On the band gaps of crystals of space group P3m1

This table collects calculated values of band gaps for 7 crystals of space group P3m1. The calculations used WC as implemented in GPAW 26.7.0. Before these calculations, the structures were relaxed with HSE06. No calculation enters the mean atomic mass. It is derived from the formula of each crystal.

| crystal | mean atomic mass (u) | band gap (eV) |
|---|---|---|
| Mg4ZnHgAs4 | 66.3 | 0.00 |
| GaInP2 | 61.6 | 0.46 |
| AlBPN | 20.7 | 1.17 |
| AlInP2 | 50.9 | 1.41 |
| InAlSb2 | 96.3 | 0.35 |
| InAlN2 | 42.5 | 1.00 |
| AlInAs2 | 72.9 | 0.48 |

The band gap mostly falls as the mean atomic mass rises. AlInP2 and AlBPN form an exception. The mean atomic mass of AlInP2 (50.9 u) is higher than that of AlBPN (20.7 u). Even so, the band gap of AlInP2 (1.41 eV) is larger than that of AlBPN (1.17 eV). The band gap is largest for AlInP2 (1.41 eV). It is smallest for Mg4ZnHgAs4 (0.00 eV). A mean band gap of 1.01 eV holds for the 3 crystals that contain phosphorus. The rest have a mean of 0.46 eV. Band gaps calculated with WC are usually smaller than measured ones.